### Crystals that contain titanium compared by Fermi velocity, density of states near the Fermi level, maximum zone-centre phonon frequency without LO shift and mean nearest-neighbour distance

For 7 crystals that contain titanium, the Fermi velocity, density of states near the Fermi level, maximum zone-centre phonon frequency without LO shift and mean nearest-neighbour distance were calculated with BLYP in SIESTA 5.4.2, and the results are collected below.

| crystal | mean Fermi velocity (×10⁵ m/s) | DOS within 0.2 eV of the Fermi level (states/eV per atom) | max. phonon at Γ, no LO shift (cm⁻¹) | mean nearest-neighbour distance (Å) |
|---|---|---|---|---|
| Ti3Ag (Cu3Au type) | 1.658 | 1.895 | 209.29 | 2.929 |
| HfTi3 (P4/mmm) | 2.677 | 1.882 | 201.31 | 2.946 |
| Ti3Au (Cu3Au type) | 1.696 | 1.788 | 220.99 | 2.915 |
| Ti3Cu (Cu3Au type) | 1.678 | 1.717 | 233.10 | 2.835 |
| TiPt (CsCl type) | 3.561 | 1.573 | 98.54 | 2.792 |
| TiCo (CsCl type) | 3.169 | 0.989 | 209.32 | 2.611 |
| TiRu (CsCl type) | 6.159 | 0.293 | 186.38 | 2.706 |

The Fermi velocity and the maximum zone-centre phonon frequency without LO shift largely run against each other: a higher Fermi velocity usually comes with a lower maximum zone-centre phonon frequency without LO shift. One exception is Ti3Au, which has a higher Fermi velocity than Ti3Ag (1.696 ×10⁵ m/s against 1.658 ×10⁵ m/s) but a higher maximum zone-centre phonon frequency without LO shift (220.99 cm⁻¹ against 209.29 cm⁻¹). Of the crystals in the table, Ti3Cu has the highest maximum zone-centre phonon frequency without LO shift, at 233.10 cm⁻¹, while TiPt has the lowest, at 98.54 cm⁻¹.